# Calculated band gap, ionisation energy, mean nearest-neighbour distance and electron affinity of films that contain chlorine

We report the band gap, ionisation energy, mean nearest-neighbour distance and electron affinity of 8 films that contain chlorine. The values were obtained from r2SCAN calculations in VASP 6.6.1.

| crystal | crystal structure | film | band gap (eV) | ionisation energy (eV) | mean nearest-neighbour distance (Å) | electron affinity (eV) |
|---|---|---|---|---|---|---|
| CaCl2(010) | Pnnm | 13.0 Å | 5.919 | 8.140 | 2.7074 | 2.22 |
| PbCl2(010) | Pnma | 6.7 Å | 3.246 | 7.587 | 2.8108 | 4.34 |
| Cs2NaInCl6(110) | Fm-3m | 14.8 Å | 3.498 | 7.168 | 2.7571 | 3.67 |
| BaCSNCl(010) | P2_1/m | 7.0 Å | 4.312 | 5.640 | 1.9692 | 1.33 |
| Cs3BrCl2(11-20) | P-3m1 | 9.9 Å | 4.612 | 5.495 | 3.4204 | 0.88 |
| TlCl(110) | rock salt | 11.2 Å | 2.415 | 5.482 | 3.1016 | 3.07 |
| Mg2PCl(11-20) | P-6m2 | 13.4 Å | 1.974 | 5.075 | 2.5396 | 3.10 |
| Ba2TlPCl2(11-20) | P-6m2 | 8.9 Å | 0.694 | 2.845 | 3.0233 | 2.15 |

Of all crystals listed, CaCl2(010) has the largest band gap (5.919 eV), while Ba2TlPCl2(11-20) has the smallest band gap (0.694 eV). A higher ionisation energy generally goes with a larger band gap, although not in every case.

PbCl2(010) and Cs3BrCl2(11-20) run against this tendency. PbCl2(010) has the higher ionisation energy of the two (7.587 eV against 5.495 eV), yet its band gap is smaller (3.246 eV against 4.612 eV). The ionisation energy is almost equal for Cs3BrCl2(11-20) (5.495 eV) and TlCl(110) (5.482 eV), whereas the band gap is 4.612 eV and 2.415 eV, respectively.